# The density and mean nearest-neighbour distance of crystals of space group C2/m that contain nitrogen

We look at the density and mean nearest-neighbour distance of 10 crystals of space group C2/m that contain nitrogen. The numbers are calculated, not measured. The method is MACE-MPA-0, and the program is MACE 0.3.16. Unlike the other columns, the mean atomic mass is not computed. It is taken from the formula.

| crystal | mean atomic mass (u) | density (g/cm³) | mean nearest-neighbour distance (Å) |
|---|---|---|---|
| ScCN | 24 | 3.5 | 1.627 |
| ScAl6GaN8 | 24 | 4.5 | 2.027 |
| Ti2CrN3 | 32 | 5.8 | 2.060 |
| ZrV2N3 | 39 | 6.4 | 2.028 |
| TaNO | 70 | 8.4 | 1.959 |
| Zr3Hf2N5 | 70 | 9.7 | 2.260 |
| Hf5Ti3N8 | 72 | 10.9 | 2.208 |
| HfNbN2 | 75 | 11.1 | 2.234 |
| Ti2Ta4N3 | 96 | 12.1 | 2.130 |
| ZrTa5N6 | 90 | 13.2 | 2.150 |

The range of the density runs from 3.5 g/cm³ for ScCN to 13.2 g/cm³ for ZrTa5N6. Crystals with a higher mean atomic mass mostly have a higher density as well. This is a tendency, not a strict rule.

Ti2Ta4N3 and ZrTa5N6 do not fit the tendency. Ti2Ta4N3 has a higher mean atomic mass (96 u, against 90 u for ZrTa5N6). Its density is lower all the same (12.1 g/cm³, against 13.2 g/cm³). The less dense crystal here is Ti2Ta4N3. This holds although its atoms are heavier. Its volume per atom is 13.129 Å³. For ZrTa5N6, the volume per atom is only 11.329 Å³. The extra room more than cancels the extra mass. Split the table into two groups. The 3 crystals that contain tantalum average 11.2 g/cm³ in density. The rest average 7.4 g/cm³.